The table lists the defect formation energy and maximum gap near the Fermi level of 11 point defects in crystals that contain sulfur, calculated with PBEsol in Quantum ESPRESSO 7.5.

```
crystal    crystal structure                                            defect  defect formation energy (eV)  max. gap near the Fermi level (eV)
ZnS              zinc blende                S-on-Zn antisite, cell of 32 atoms                           5.5                               1.472
Al2S3                   R-3c                       S vacancy, cell of 39 atoms                           3.9                               1.903
Cd5HgS6                   Cm        Cd vacancy (site 1 of 5), cell of 23 atoms                           3.7                               0.842
Be5SO4                   R3m        Be vacancy (site 4 of 5), cell of 39 atoms                           3.0                               1.396
PdPtS4                     –               Pd vacancy, sheet, cell of 35 atoms                           2.8                               0.445
Sc2AlGaS6                 R3         S vacancy (site 2 of 2), cell of 29 atoms                           2.3                               1.323
TiCdSb2S6                 R3        Sb vacancy (site 2 of 2), cell of 29 atoms                           2.2                               0.624
Zn3HgSeS3               P3m1                 Se interstitial, cell of 33 atoms                           1.8                               0.954
AgAsS2                   R-3                S-on-As antisite, cell of 24 atoms                           1.3                               0.374
Cd2SeS                  P3m1  S-on-Se antisite (site 2 of 2), cell of 32 atoms                          -0.2                               0.619
Cd4Te2SeS               Pmm2               Se-on-Te antisite, cell of 32 atoms                          -0.4                               0.374
```

A larger maximum gap near the Fermi level generally goes with a higher defect formation energy. Compare the Se interstitial in Zn3HgSeS3 with the Pd vacancy in PdPtS4: the maximum gap near the Fermi level is 0.954 eV and 0.445 eV, so the Se interstitial in Zn3HgSeS3 has the larger maximum gap near the Fermi level. The defect formation energy of the Se interstitial in Zn3HgSeS3 (1.8 eV) is nevertheless lower than that of the Pd vacancy in PdPtS4 (2.8 eV). Likewise, the S vacancy in Sc2AlGaS6 has a larger maximum gap near the Fermi level than the Cd vacancy in Cd5HgS6 (1.323 eV vs. 0.842 eV) and nevertheless a lower defect formation energy (2.3 eV vs. 3.7 eV). The maximum gap near the Fermi level is almost equal for the Sb vacancy in TiCdSb2S6 and the S-on-Se antisite in Cd2SeS, at 0.624 eV and 0.619 eV. Their defect formation energy differs clearly: 2.2 eV against -0.2 eV. The 4 crystals that contain cadmium have a mean maximum gap near the Fermi level of 0.615 eV. The others have a mean of 1.124 eV.

The energies listed are those of neutral defects, where atoms are exchanged with the pure elements.